### Band gaps of crystals that contain germanium

Values of band gaps for 18 crystals that contain germanium are given below. They were computed with VASP using HSE06. Crystal structures were relaxed with r2SCAN before these calculations. The mean atomic mass listed for each crystal follows directly from its formula.

| crystal | structure | mean atomic mass (u) | band gap (eV) |
|---|---|---|---|
| SiGeO4 | Pnc2 | 27.5 | 5.44 |
| GeSiC2 | P-4m2 | 31.2 | 2.31 |
| ZrHfGe2O6 | Pmm2 | 51.1 | 2.34 |
| TiSiGe2O8 | Pmmn | 29.1 | 3.46 |
| CoSiGe | P4/nmm | 53.2 | 0.00 |
| ZnGeAs2 | R3m | 72.0 | 0.00 |
| CoGe | P2_13 | 65.8 | 0.00 |
| Si2GeN4 | P2_1/m | 26.4 | 5.32 |
| TaGe | zinc blende | 126.8 | 0.00 |
| CuPd2Ge | Heusler | 87.3 | 0.00 |
| Zn3CdSi2Ge2O12 | P1 | 35.1 | 4.43 |
| ZrGeO4 | I4_1/a | 38.0 | 5.80 |
| SiGe6O8 | F-43m | 39.5 | 3.41 |
| GeS2 | I-42d | 45.6 | 3.73 |
| Si3Ge | Pmc2_1 | 39.2 | 0.83 |
| Sc3Ge2BiTe8 | Pm | 107.9 | 0.47 |
| Mg2Ge | P4/nmm | 40.4 | 0.00 |
| CdGeTeS | R3m | 86.2 | 0.61 |

With mean atomic mass values of 39.5 u and 39.2 u, SiGe6O8 and Si3Ge are close in mean atomic mass. Their band gap differs clearly: 3.41 eV against 0.83 eV. A higher mean atomic mass mostly goes with a smaller band gap. The tendency does not hold for CdGeTeS compared with Mg2Ge. Although CdGeTeS has the higher mean atomic mass (86.2 u, against 40.4 u for Mg2Ge), its band gap of 0.61 eV is larger than the 0.00 eV of Mg2Ge. For the 6 entries that contain oxygen, the mean band gap is 4.15 eV. It is 1.11 eV for all other entries.